The table lists the minimum direct gap and volume per atom of 11 crystals that contain nitrogen, which we calculate with MS2 in GPAW 26.7.0. The mean atomic mass does not come from the calculations but follows from the formula. The calculations do not tell whether each of these crystals can actually be made. Some of them exist only on paper.

```
crystal            mean atomic mass (u)  minimum direct gap (eV)  volume per atom (Å³)
BC2N (P222_1)                        12                    2.714                   5.8
AlN (rock salt)                      20                    6.195                   8.3
Si3N4 (Fd-3m)                        20                    3.842                   8.3
ScAlGaN3 (I4mm)                      31                    1.214                   9.8
Ge3N4 (Fd-3m)                        39                    2.415                  10.0
Al4CN2O (I-42m)                      20                    2.809                  10.9
LuBe2N2Cl (P-6m2)                    43                    1.821                  11.2
ScN (WC type)                        29                    0.167                  11.7
Hf3N4 (Fd-3m)                        84                    1.231                  13.1
YN (rock salt)                       51                    0.810                  14.5
BaHfN2 (P4/nmm)                      86                    1.380                  17.8
```

Crystals with a larger minimum direct gap mostly have a smaller volume per atom. An exception is LuBe2N2Cl, whose minimum direct gap of 1.821 eV is larger than that of ScAlGaN3 (1.214 eV), while its volume per atom, 11.2 Å³, is larger than that of ScAlGaN3, 9.8 Å³. The mean minimum direct gap reaches 3.406 eV among the 3 crystals that contain aluminium and 1.798 eV among the rest.